Calculations with MS2 in GPAW provided the band gaps for the 15 crystals of space group P3m1 that contain sulfur in the following table. The crystal structures were relaxed with PBE before these calculations. The column of mean atomic mass derives from the chemical formula rather than from the calculations.

```
crystal    band gap (eV)  mean atomic mass (u)
ZnSn2S3             0.98                  66.5
ZnCd2S3             1.47                  64.4
ZnCd2SeS2           0.96                  72.2
Cd2SnSeS2           0.00                  81.1
Cd2SeS              1.00                  84.0
Zn2SeS              1.73                  60.4
MgCd2SeS2           1.39                  65.4
Zn2TeS              0.60                  72.6
CuInS2              0.00                  60.6
Mg2ZnS3             2.97                  35.0
Zn4SeS3             1.81                  54.6
Cd2HgSeS2           0.43                  94.8
MgZnSeS             1.95                  50.2
ZnCdSeS             0.97                  72.2
MgZnCdS3            2.05                  49.7
```

There is a tendency for the mean atomic mass to be lower where the band gap is larger. Compared with CuInS2, Cd2SeS has the larger band gap (1.00 eV against 0.00 eV), but its mean atomic mass, 84.0 u, is higher than the 60.6 u of CuInS2. Split by whether they contain magnesium, the crystals give mean values of band gap of 2.09 eV for the 4 that do and 0.90 eV for those that do not.